We ran rev-vdW-DF2 calculations in VASP for 9 oxygen-doped crystals. The table gives the resulting distance to the site's neighbours and change in volume per atom for each of them.

| crystal | crystal structure | defect | mean distance to neighbours (Å) | change in volume (%) |
|---|---|---|---|---|
| AlBN2 | Cm | O-doped, cell of 36 atoms | 1.3709 | 2.66 |
| C | R-3m | O-doped, cell of 32 atoms | 1.4903 | -0.89 |
| BN | Fmm2 | O-doped, cell of 24 atoms | 1.4929 | -5.02 |
| BP | P-6m2 | O-doped, cell of 36 atoms | 1.5959 | -3.05 |
| ReNCl4 | I4 | O-doped, cell of 24 atoms | 1.7343 | 0.34 |
| BSbN2 | P-3m1 | O-doped, cell of 32 atoms | 2.0913 | -1.30 |
| Al2PN | R3m | O-doped, cell of 28 atoms | 2.1562 | 1.09 |
| SnCl2 | Pnma | O-doped, cell of 24 atoms | 2.1680 | 1.29 |
| PtPBr | P3m1 | O-doped, cell of 27 atoms | 2.1869 | -3.57 |

There is no clear link between the change in volume per atom and the distance to the site's neighbours in these results. Among these crystals, O-doped AlBN2 has the largest change in volume per atom, at 2.66 %, while O-doped BN has the smallest change in volume per atom, at -5.02 %.